## Surface energy and mean nearest-neighbour distance for a set of films that contain gallium

The table lists the surface energy and mean nearest-neighbour distance of 10 films that contain gallium. All values were calculated with PET-OMat-S in UPET 0.3.1.

```
crystal,crystal structure,film,surface energy (J/m²),mean nearest-neighbour distance (Å)
GaAlN2(100),Pmn2_1,4.7 Å,2.02,1.8500
Ga2AsN(100),Pmn2_1,3.6 Å,0.36,2.0138
GaAlAs2(11-20),R3m,12.2 Å,0.63,2.4671
Al4GaSb2As3(11-20),R3m,8.4 Å,0.55,2.5058
AlGa2SbAs2(100),Imm2,8.3 Å,0.53,2.5108
GaNiIrBi(100),Pmn2_1,5.9 Å,0.94,2.5177
ZrGa3(100),I4/mmm,5.9 Å,1.36,2.7393
GaSn(10-10),NiAs type,11.5 Å,0.49,2.7915
Al2GaInTe3Se(010),Immm,11.7 Å,0.12,2.8045
ScZrGa2(110),Pmmm,7.2 Å,1.18,2.8883
```

The largest mean nearest-neighbour distance in the table belonged to ScZrGa2(110) (2.8883 Å), the smallest to GaAlN2(100) (1.8500 Å). The surface energy and the mean nearest-neighbour distance showed no clear relation in this table.